The table below lists the longitudinal speed of sound, bulk modulus and density of 10 crystals that contain nickel, all calculated with PET-OMat-S in UPET.

<table>
<tr><th>crystal</th><th>structure</th><th>longitudinal speed of sound (km/s)</th><th>bulk modulus (GPa)</th><th>density (g/cm³)</th></tr>
<tr><td>NiCu2Ir2Ru3</td><td>C222</td><td>5.23</td><td>241</td><td>13.71</td></tr>
<tr><td>Ni2Cu2Ir</td><td>I4/mmm</td><td>4.88</td><td>193</td><td>12.00</td></tr>
<tr><td>NiIrSiGe</td><td>Pmn2_1</td><td>5.04</td><td>164</td><td>10.23</td></tr>
<tr><td>Ni5Pd2</td><td>C2/m</td><td>5.36</td><td>189</td><td>9.86</td></tr>
<tr><td>Ni3CuAu2Sn6</td><td>P-3m1</td><td>3.85</td><td>92</td><td>9.56</td></tr>
<tr><td>FeCoNiCu</td><td>Pmn2_1</td><td>5.22</td><td>147</td><td>8.73</td></tr>
<tr><td>Fe3Co3Ni2</td><td>P2/m</td><td>5.44</td><td>169</td><td>8.59</td></tr>
<tr><td>Ni6PtIrSi8</td><td>Pm</td><td>5.85</td><td>171</td><td>7.75</td></tr>
<tr><td>TiAl3CoNiRh2</td><td>Amm2</td><td>5.75</td><td>170</td><td>7.10</td></tr>
<tr><td>Al8CoNi4Rh</td><td>P2/m</td><td>6.86</td><td>137</td><td>5.40</td></tr>
</table>

There is a general tendency here: where the density is higher, the longitudinal speed of sound is usually lower. Comparing NiCu2Ir2Ru3 and Ni3CuAu2Sn6 shows an exception. The density is higher for NiCu2Ir2Ru3 (13.71 g/cm³) than for Ni3CuAu2Sn6 (9.56 g/cm³). The longitudinal speed of sound, however, is higher for NiCu2Ir2Ru3 (5.23 km/s) than for Ni3CuAu2Sn6 (3.85 km/s). The mean longitudinal speed of sound is 4.79 km/s for the 4 crystals that contain copper and 5.72 km/s for all the others. In this set, Ni3CuAu2Sn6 has the lowest longitudinal speed of sound, at 3.85 km/s, and Al8CoNi4Rh the highest longitudinal speed of sound, at 6.86 km/s.

It should be kept in mind that this sort of calculation does not establish whether the crystals can be made, and some are purely hypothetical.